# Films that contain titanium: surface energy, density of states near the Fermi level, work function and mean nearest-neighbour distance

The data set covers 10 films that contain titanium. For each of them it gives the surface energy, density of states near the Fermi level, work function and mean nearest-neighbour distance, calculated with PBEsol using the unnamed code.

```
crystal,crystal structure,film,surface energy (J/m²),DOS within 0.2 eV of the Fermi level (states/eV per atom),work function (eV),mean nearest-neighbour distance (Å)
TiTaAl4(010),Amm2,7.8 Å,1.957,0.5,4.399,2.73
Ti3Au(111),Cu3Au type,9.3 Å,2.023,1.6,4.335,2.80
TiGe2(100),Fddd,8.7 Å,1.772,0.6,4.036,2.55
TiVC2(110),P4/mmm,6.3 Å,1.560,0.3,3.953,2.05
HfTi3(100),Imm2,4.5 Å,2.002,1.8,3.399,2.73
TiVGe2(100),Imm2,6.4 Å,1.831,0.9,3.913,2.51
Hf2TiC3(110),I4/mmm,9.0 Å,1.874,0.2,4.150,2.19
TiO(10-11),P-62m,4.7 Å,1.744,0.6,3.404,1.94
Ti6Al5Ga(001),C2/m,5.9 Å,1.901,1.3,4.148,2.77
TiNiGe2(100),Pmn2_1,9.7 Å,1.294,0.6,4.326,2.46
```

- The highest surface energy in the table belongs to Ti3Au(111), at 2.023 J/m², and the lowest to TiNiGe2(100), at 1.294 J/m².
- Sorting by surface energy brings out a trend: the mean nearest-neighbour distance is mostly larger where the surface energy is higher, even if not in every case.
- For Hf2TiC3(110) and TiGe2(100) the tendency is reversed: surface energy 1.874 J/m² against 1.772 J/m², mean nearest-neighbour distance 2.19 Å against 2.55 Å, so Hf2TiC3(110) has the higher surface energy but the smaller mean nearest-neighbour distance.
- A mean surface energy of 1.632 J/m² is found for the 3 crystals that contain germanium, and one of 1.866 J/m² for all others.